Below you will find 10 crystals that contain oxygen. Their volume per atom and density were calculated with PBE+D3(BJ), and GPAW 26.7.0 was the program used.

```
crystal,structure,volume per atom (Å³),density (g/cm³)
BaTiO3,P4mm,13.05,5.93
SiO2,P6_222,14.04,2.37
CuO,P4/nmm,11.80,5.60
CuO,NiAs type,9.48,6.97
Al2O3,P-6m2,10.45,3.24
SnO2,P4_2/mnm,12.28,6.79
NiO,rock salt,9.34,6.64
SiO2,R32,16.26,2.04
LiO,CsCl type,7.51,2.54
PbO,P4/nmm,20.17,9.19
```

Among these crystals, PbO has the largest volume per atom (20.17 Å³). The smallest value, 7.51 Å³, is found for LiO. In this set of crystals, the density does not tell us much about the volume per atom. The two show no clear connection. Since density is the mean atomic mass divided by the volume per atom, we only need these two numbers. With u and Å³ as units, a factor of 1.6605 turns the ratio into g/cm³.